**Crystals that contain ruthenium: calculated maximum atomic spin moments**

We compute the maximum atomic spin moments of 6 crystals that contain ruthenium with revPBE, using Quantum ESPRESSO, and collect the results in the table below. All calculations use structures that we first relax with PBEsol. The mean atomic mass does not come from the calculations but follows directly from the formula. These results say nothing about whether all the crystals can be made, and several of them are so far only hypothetical.

| crystal | structure | max. spin moment of an atom (μB) | mean atomic mass (u) |
|---|---|---|---|
| CoRu5Si2Ge | Amm2 | 0.87 | 77 |
| TiRu2BiO6 | R3 | 0.29 | 55 |
| BaSrRu2O6 | P4/mmm | 0.96 | 52 |
| TiFeRuBiO6 | R3 | 3.43 | 51 |
| SrRuO3 | Imma | 1.03 | 47 |
| CaRuO3 | Imma | 1.02 | 38 |

Of all entries, TiFeRuBiO6 shows the largest maximum atomic spin moment, at 3.43 μB, while TiRu2BiO6 shows the smallest maximum atomic spin moment, at 0.29 μB. The maximum atomic spin moment and the mean atomic mass run in opposite directions: where the maximum atomic spin moment is larger, the mean atomic mass is usually lower. TiFeRuBiO6 and CaRuO3 illustrate a departure: the maximum atomic spin moment is 3.43 μB for TiFeRuBiO6 and 1.02 μB for CaRuO3, but the mean atomic mass of TiFeRuBiO6 (51 u) is higher than that of CaRuO3 (38 u).